**Density and volume per atom of crystals that contain bismuth**

The density and volume per atom listed here for 8 crystals that contain bismuth are calculated values (PBE+D3(BJ), GPAW). The mean atomic mass is given by the formula rather than calculated.

```json
[
  {"crystal": "Bi3SbI12 (R3)", "density (g/cm³)": 5.646, "mean atomic mass (u)": 142, "volume per atom (Å³)": 41.754},
  {"crystal": "Bi2Te3 (Pnma)", "density (g/cm³)": 8.064, "mean atomic mass (u)": 160, "volume per atom (Å³)": 32.978},
  {"crystal": "Bi4AsTe4Br (C2/m)", "density (g/cm³)": 7.822, "mean atomic mass (u)": 150, "volume per atom (Å³)": 31.868},
  {"crystal": "Bi2S (P-3m1)", "density (g/cm³)": 8.778, "mean atomic mass (u)": 150, "volume per atom (Å³)": 28.378},
  {"crystal": "AlInBiSb (Pmm2)", "density (g/cm³)": 7.300, "mean atomic mass (u)": 118, "volume per atom (Å³)": 26.873},
  {"crystal": "TaBiTe2Se2 (P3m1)", "density (g/cm³)": 8.571, "mean atomic mass (u)": 134, "volume per atom (Å³)": 25.932},
  {"crystal": "NbBi2SbCl2 (P3m1)", "density (g/cm³)": 8.026, "mean atomic mass (u)": 117, "volume per atom (Å³)": 24.261},
  {"crystal": "YBiTeO2 (I4mm)", "density (g/cm³)": 7.889, "mean atomic mass (u)": 91, "volume per atom (Å³)": 19.258}
]
```

In this table, a higher mean atomic mass usually comes with a larger volume per atom. Not every pair fits. Although the mean atomic mass of Bi4AsTe4Br is higher than that of Bi3SbI12 (150 u, 142 u), its volume per atom, 31.868 Å³, is smaller than the 41.754 Å³ of Bi3SbI12. Of all entries, Bi3SbI12 reaches the largest volume per atom, 41.754 Å³, while YBiTeO2 has the smallest volume per atom, 19.258 Å³.